### Calculated formation energy, elastic constant C12 and volume per atom for crystals that contain zinc

This table covers 18 crystals that contain zinc. The columns give formation energy, elastic constant C12 and volume per atom, calculated with MACE-MPA-0 using MACE.

| crystal | formation energy (eV/atom) | C12 (GPa) | volume per atom (Å³) |
|---|---|---|---|
| Mg2ZnAg3 (R-3m) | −0.1449 | 52.07 | 18.922 |
| Zn4AlGaO7 (P6_3/mmc) | −1.9329 | 135.94 | 11.406 |
| Mn2ZnFeC (P4/mmm) | −0.0352 | 67.48 | 11.494 |
| Mg2ZnHgS4 (I-42m) | −0.9415 | 51.27 | 23.269 |
| MgZnNiAu (P4/mmm) | −0.2803 | 32.96 | 15.249 |
| Ba3Zn3As2TeO14 (P321) | −2.0224 | 50.20 | 15.701 |
| ZnCd5Se4S2 (R3) | −0.6546 | 37.85 | 27.707 |
| Zn3Te2Se (P3m1) | −0.5491 | 34.02 | 27.777 |
| Mg3ZnO4 (Pm-3m) | −2.4907 | 105.96 | 9.788 |
| ZnSiO3 (R-3) | −2.2723 | 142.88 | 9.329 |
| MgZnIn4O8 (F-43m) | −1.8461 | 102.76 | 13.187 |
| Zn2TeS (R3m) | −0.5892 | 33.09 | 24.699 |
| Cu2ZnSnS4 (I-42m) | −0.4639 | 59.40 | 20.410 |
| MgZnSn2O6 (R3) | −1.9581 | 125.24 | 11.794 |
| ZnSnO3 (R-3) | −1.6686 | 136.23 | 11.890 |
| ZnCuPb2O6 (R3) | −1.0068 | 133.28 | 12.539 |
| ZnNiBi2 (P-3m1) | −0.0275 | 43.78 | 22.450 |
| YbZnS2 (R-3m) | −1.2972 | 77.31 | 19.401 |

For the elastic constant C12, MgZnNiAu marks the low end of the table and ZnSiO3 the high end. The volume per atom and the elastic constant C12 tend to move in opposite directions. Mg2ZnHgS4 and MgZnNiAu go against the tendency. The volume per atom is larger for Mg2ZnHgS4, at 23.269 Å³ against 15.249 Å³. Its elastic constant C12 is still higher, at 51.27 GPa against 32.96 GPa.